Each of the 12 point defects in crystals that contain aluminium in the table was calculated with PBE in GPAW 26.7.0, and the table gives the resulting maximum shift of a host atom and density of states near the Fermi level.

| crystal | crystal structure | defect | max. shift of a host atom (Å) | DOS within 0.4 eV of the Fermi level (states/eV per atom) |
|---|---|---|---|---|
| Ti2AlC | P6_3/mmc | Al vacancy, cell of 31 atoms | 0.029 | 0.52 |
| NbAl10W | P312 | Nb-on-Al antisite (site 1 of 5), cell of 36 atoms | 0.047 | 0.25 |
| TaNbAl6 | C2/m | Nb-on-Al antisite (next to 8 Al, 1 Nb and 3 Ta), cell of 24 atoms | 0.051 | 0.33 |
| AlCu | R-3m | Cu-on-Al antisite, cell of 32 atoms | 0.053 | 0.33 |
| SrAl2Si2 | P-3m1 | Al vacancy, cell of 29 atoms | 0.084 | 0.28 |
| NbAlMoC | P-6m2 | Nb vacancy, cell of 31 atoms | 0.085 | 0.49 |
| TiAl4 | Immm | H interstitial, cell of 36 atoms | 0.103 | 0.62 |
| Al2CoRu | Heusler | Al-on-Co antisite, cell of 32 atoms | 0.111 | 0.35 |
| Na2Al2SiGe | P4mm | Na vacancy (next to 4 Al, 1 Ge, 4 Na and 4 Si), cell of 23 atoms | 0.124 | 0.18 |
| MgAl2 | Cmmm | B interstitial, cell of 37 atoms | 0.234 | 0.39 |
| Al5Cu4Ag | C2/m | Cu vacancy (11-fold site), cell of 29 atoms | 0.263 | 0.23 |
| Al2Si | CdI2 type | Si vacancy, cell of 26 atoms | 0.303 | 0.42 |

Among these crystals, the Si vacancy in Al2Si has the largest maximum shift of a host atom, 0.303 Å, and the Al vacancy in Ti2AlC has the smallest, 0.029 Å. The density of states near the Fermi level and the maximum shift of a host atom vary largely independently of one another across the table.